Listed here are the bulk modulus and mean nearest-neighbour distance of 7 crystals of four elements. All values were obtained from PBEsol calculations run in VASP.

```
crystal             bulk modulus (GPa)  mean nearest-neighbour distance (Å)
ZrTiMoN3 (I4mm)                    282                                2.108
SiGe2SnO8 (C2/m)                   229                                1.845
Ti2GeSnO8 (Pmmm)                   216                                1.947
Mg2HfTiO6 (P4/mmm)                 186                                2.069
Li2Zn2AsP (P-4m2)                   65                                2.486
In5SbAs2P2 (I-4m2)                  56                                2.615
AlGaTl2Se4 (I-42m)                  33                                2.615
```

Bulk modulus and mean nearest-neighbour distance run roughly against each other: the crystals with a higher bulk modulus mostly have a smaller mean nearest-neighbour distance. An exception is found for ZrTiMoN3 and Ti2GeSnO8: ZrTiMoN3 has the higher bulk modulus of the two (282 GPa against 216 GPa), yet its mean nearest-neighbour distance is larger (2.108 Å against 1.947 Å). Of all entries, ZrTiMoN3 has the highest bulk modulus, at 282 GPa, while AlGaTl2Se4 has the lowest bulk modulus, at 33 GPa.